## Change in volume per atom and density of states near the Fermi level of point defects in crystals that contain tantalum

Below are change in volume per atom and density of states near the Fermi level of 10 point defects in crystals that contain tantalum. They come from PBEsol calculations run in VASP.

```
crystal,crystal structure,defect,change in volume (%),DOS within 0.4 eV of the Fermi level (states/eV per atom)
TiTaAl6,P4/mmm,"Nb-doped, cell of 32 atoms",0.05,0.3
Ti2Ta2NbC5,R3m,20% B,1.73,0.3
TaAlOs2,Heusler,"Ga-doped, cell of 32 atoms",0.07,0.1
Ta5Nb2C7,C2/m,14.3% N,-0.52,0.3
TaCo2Rh,P4/mmm,12.5% Ni,-0.82,0.9
TaNbCo6,Fm-3m,"Mo-doped, cell of 32 atoms",-0.54,1.0
TaNbCo4,F-43m,"Zn-doped, cell of 24 atoms",1.05,1.4
TaV2,cubic Laves,25% Sc,2.18,1.5
Ta4NbN5,Amm2,20% O,0.84,0.3
Ti3TaSi4,Pmmm,16.7% Hf,2.67,0.6
```

Between the change in volume per atom and the density of states near the Fermi level, this table shows no clear connection. The 3 crystals that contain titanium have a mean change in volume per atom of 1.48 %. The others average 0.32 %. The change in volume per atom ranges from −0.82 % for TaCo2Rh with 12.5% Ni to 2.67 % for Ti3TaSi4 with 16.7% Hf.